This table gives calculated values of the Debye temperature and lattice parameter a for 7 crystals of space group P3m1 that contain antimony. The calculations used PBE as implemented in VASP.

```
crystal      elastic Debye temperature (K)   a (Å)
GaInSb2                              208.0  4.5328
Al3GaIn2Sb6                          233.4  4.4843
Al2SbAs                              318.2  4.2190
AlGaSbP                              334.2  4.1389
Al2SbP                               359.5  4.1308
Al3SbP2                              408.5  4.0556
Al2BSb2As                            338.5  4.0540
```

There is a tendency for the Debye temperature to be lower where the lattice parameter a is larger. One counterexample is Al2SbP, whose lattice parameter a of 4.1308 Å is larger than that of Al2BSb2As (4.0540 Å), although its Debye temperature, 359.5 K, is higher than the 338.5 K of Al2BSb2As. Taking the 3 crystals that contain gallium as a group, their mean Debye temperature is 258.5 K. The remaining crystals average 356.2 K.